For 10 crystals of space group P4mm, the net spin moment per atom and volume per atom given here were obtained from calculations with PBE, performed in VASP 6.6.1.

| crystal | net moment per atom (μB) | volume per atom (Å³) |
|---|---|---|
| FeNi | 1.588 | 11.31 |
| Hf3CrC2N2 | 0.347 | 11.62 |
| Mn2FeNi4Pt | 1.573 | 12.41 |
| MnCoPtRu | 1.161 | 13.41 |
| FeNiPtMo | 0.844 | 13.56 |
| BiFeO3 | 0.996 | 13.99 |
| Mn4ZnAl11 | 0.495 | 14.15 |
| NiPd6Rh21 | 0.075 | 14.22 |
| Fe4BiP | 0.000 | 14.41 |
| TiTaCoRu | 0.394 | 14.65 |

Crystals with a larger net spin moment per atom generally have a smaller volume per atom, although the relation is not strict. BiFeO3 and Hf3CrC2N2 do not follow the tendency. The net spin moment per atom is 0.996 μB for BiFeO3 and 0.347 μB for Hf3CrC2N2, so larger for BiFeO3, while the volume per atom of BiFeO3 (13.99 Å³) is larger than that of Hf3CrC2N2 (11.62 Å³). Another exception concerns TiTaCoRu, whose net spin moment per atom of 0.394 μB is larger than the 0.075 μB of NiPd6Rh21, while its volume per atom of 14.65 Å³ is nonetheless larger than the 14.22 Å³ of NiPd6Rh21. The net spin moment per atom ranges from 0.000 μB for Fe4BiP to 1.588 μB for FeNi. Taken as a group, the 3 crystals that contain platinum reach a mean net spin moment per atom of 1.193 μB. The mean for the rest of the table is 0.556 μB.